For 12 films with (100) faces, this entry gives surface energy and mean nearest-neighbour distance as obtained from PET-MAD-S 1.6+D3(BJ) calculations in UPET.

<table>
<tr><th>crystal</th><th>crystal structure</th><th>film</th><th>surface energy (J/m²)</th><th>mean nearest-neighbour distance (Å)</th></tr>
<tr><td>GeO2(100)</td><td>P4_12_12</td><td>7.4 Å</td><td>0.657</td><td>1.74</td></tr>
<tr><td>AlIn4Sb5(100)</td><td>Imm2</td><td>6.9 Å</td><td>0.623</td><td>2.75</td></tr>
<tr><td>AlGa2Sb2As(100)</td><td>Imm2</td><td>6.4 Å</td><td>0.790</td><td>2.54</td></tr>
<tr><td>YScN2(100)</td><td>P4/nmm</td><td>10.1 Å</td><td>2.687</td><td>2.19</td></tr>
<tr><td>HfO2(100)</td><td>P4_2/nmc</td><td>14.4 Å</td><td>1.579</td><td>2.03</td></tr>
<tr><td>Y2Sc2InN5(100)</td><td>C2/m</td><td>9.5 Å</td><td>3.520</td><td>2.12</td></tr>
<tr><td>Zn2CdS3(100)</td><td>I-4m2</td><td>3.9 Å</td><td>0.550</td><td>2.28</td></tr>
<tr><td>CsLiTeO4(100)</td><td>I-4</td><td>12.1 Å</td><td>0.368</td><td>1.99</td></tr>
<tr><td>Ag3BrCl2(100)</td><td>Immm</td><td>6.0 Å</td><td>0.560</td><td>2.71</td></tr>
<tr><td>SrHfO3(100)</td><td>Pnma</td><td>5.8 Å</td><td>1.518</td><td>2.08</td></tr>
<tr><td>TeSe(100)</td><td>C2</td><td>16.5 Å</td><td>0.523</td><td>2.53</td></tr>
<tr><td>ScInN2(100)</td><td>C2/m</td><td>9.7 Å</td><td>2.611</td><td>2.18</td></tr>
</table>

Sorting the table by surface energy does not bring the mean nearest-neighbour distances into any clear order. Among the 3 crystals that contain nitrogen, the surface energy averages 2.939 J/m². The remaining crystals average 0.796 J/m². The surface energy ranges from 0.368 J/m² for CsLiTeO4(100) to 3.520 J/m² for Y2Sc2InN5(100).